**Distance to the site's neighbours and change in volume per atom of point defects in crystals that contain molybdenum, calculated values**

For 6 point defects in crystals that contain molybdenum, the distance to the site's neighbours and change in volume per atom given below were calculated at the PET-OMat-S+D3(BJ) level using UPET.

```
crystal	crystal structure	defect	mean distance to neighbours (Å)	change in volume (%)
WMoTeS3	P3m1	16.7% Bi	2.96	4.227
W2Mo2Se3S5	P3m1	11.1% I	2.74	0.844
Mo2SeS3	Pmm2	Te-doped, cell of 24 atoms	2.70	1.857
MoS2	P6_3/mmc	As-doped, +3.6% biaxial strain in the (0001) plane, cell of 24 atoms	2.57	-0.397
Mo2TeSe3	P3m1	Al-doped, cell of 24 atoms	2.56	0.784
WMoSe3S	P3m1	P-doped, cell of 24 atoms	2.46	-1.010
```

Crystals with a larger change in volume per atom tend to have a larger distance to the site's neighbours as well. The tendency does not hold for Te-doped Mo2SeS3 and W2Mo2Se3S5 with 11.1% I. Although Te-doped Mo2SeS3 has a larger change in volume per atom (1.857 %, against 0.844 % for W2Mo2Se3S5 with 11.1% I), its distance to the site's neighbours of 2.70 Å is smaller than the 2.74 Å of W2Mo2Se3S5 with 11.1% I.